This table holds the band gaps that I calculated for 11 crystals of space group P3m1. The calculations were done with r2SCAN in the unnamed code. I did not calculate the mean atomic mass. It is taken from the formula of each crystal.

| crystal | mean atomic mass (u) | band gap (eV) |
|---|---|---|
| PbI2 | 153.67 | 2.77 |
| PtTeSe | 133.88 | 0.00 |
| CdI2 | 122.07 | 2.78 |
| Cd2SeS | 83.96 | 1.22 |
| AlGa2As3 | 65.20 | 1.27 |
| AlGa2P3 | 43.23 | 1.88 |
| GaN | 41.87 | 0.00 |
| AlGa2N3 | 34.74 | 2.81 |
| YAl3N4 | 28.23 | 2.82 |
| MgO | 20.15 | 4.28 |
| SiC | 20.05 | 0.00 |

Within this set, the mean atomic mass does not follow the band gap in any recognizable manner. The series AlGa2N3 2.81 eV, AlGa2P3 1.88 eV, AlGa2As3 1.27 eV shows the band gap falling at each step down the group. CdI2 and AlGa2N3 have nearly the same band gap (2.78 eV and 2.81 eV), but clearly different mean atomic masses: 122.07 u and 34.74 u.